**Computed defect formation energy, maximum shift of a host atom and outward shift of the neighbours for germanium vacancies**

Listed below are the defect formation energy, maximum shift of a host atom and outward shift of the neighbours of 19 germanium vacancies, as calculated with PBEsol in GPAW.

| crystal | crystal structure | defect | defect formation energy (eV) | max. shift of a host atom (Å) | mean outward shift of neighbours (Å) |
|---|---|---|---|---|---|
| Si2GeC | P3m1 | Ge vacancy, +2% biaxial strain in the (0001) plane, cell of 35 atoms | 2.77 | 0.454 | 0.24 |
| GeC | P-6m2 | Ge vacancy, cell of 35 atoms | 3.03 | 0.226 | 0.23 |
| GeS | R3m | Ge vacancy, cell of 31 atoms | 0.56 | 0.107 | 0.03 |
| Si3Ge3N8 | P-6 | Ge vacancy, cell of 27 atoms | 9.49 | 0.188 | 0.03 |
| Ge2SiN4 | P2_1/m | Ge vacancy (site 2 of 2), cell of 27 atoms | 9.58 | 0.198 | 0.02 |
| Mo3Ge | Pm-3n | Ge vacancy, cell of 31 atoms | 3.18 | 0.052 | -0.05 |
| W2Mo2Si5Ge3 | Pm | Ge vacancy (next to 2 Ge, 1 Mo, 3 Si and 4 W), cell of 23 atoms | 2.26 | 0.199 | -0.06 |
| Sr2Al2GaGe | Pmm2 | Ge vacancy, cell of 23 atoms | 2.50 | 0.153 | -0.12 |
| SiGe2C | P-4m2 | Ge vacancy, cell of 31 atoms | 1.51 | 0.583 | -0.15 |
| SiGe | P3m1 | Ge vacancy (site 4 of 4), cell of 31 atoms | 3.18 | 0.460 | -0.20 |
| Ge | P6_3/mmc | Ge vacancy (site 1 of 2), cell of 31 atoms | 2.14 | 0.488 | -0.32 |
| SiGe3 | P-4m2 | Ge vacancy (next to 4 Ge), cell of 31 atoms | 2.59 | 0.436 | -0.35 |
| Si3Ge5Sn2 | I-4m2 | Ge vacancy (site 1 of 3), cell of 29 atoms | 3.13 | 0.419 | -0.37 |
| SiGe5 | Imm2 | Ge vacancy (next to 2 Ge and 2 Si), cell of 29 atoms | 2.97 | 0.443 | -0.38 |
| Si3Ge5 | Cm | Ge vacancy (site 4 of 5), cell of 31 atoms | 2.91 | 0.494 | -0.39 |
| Si2Ge5C | P3m1 | Ge vacancy (site 2 of 5), cell of 31 atoms | 1.48 | 0.486 | -0.45 |
| Si3Ge2C | P3m1 | Ge vacancy (site 2 of 2), cell of 23 atoms | 1.60 | 0.576 | -0.51 |
| Si4Ge5Sn3 | P3m1 | Ge vacancy (site 5 of 5), cell of 35 atoms | 0.56 | 0.739 | -0.56 |
| Si3Ge7 | R3m | Ge vacancy (site 1 of 7), cell of 29 atoms | 2.14 | 2.151 | -0.60 |

Crystals with a larger outward shift of the neighbours tend to have a smaller maximum shift of a host atom. The tendency does not hold for the Ge vacancy in Si2GeC and the Ge vacancy in Sr2Al2GaGe. With an outward shift of the neighbours of 0.24 Å, the Ge vacancy in Si2GeC exceeds the Ge vacancy in Sr2Al2GaGe (-0.12 Å), but its maximum shift of a host atom, 0.454 Å, is larger than that of the Ge vacancy in Sr2Al2GaGe, 0.153 Å. A further exception is given by the Ge vacancy in SiGe2C and the Ge vacancy in SiGe5: the Ge vacancy in SiGe2C has the larger outward shift of the neighbours (-0.15 Å against -0.38 Å), yet its maximum shift of a host atom of 0.583 Å is larger than that of the Ge vacancy in SiGe5 (0.443 Å). Neutral defects are assumed throughout, and atoms added or removed are taken from or given to the pure elements.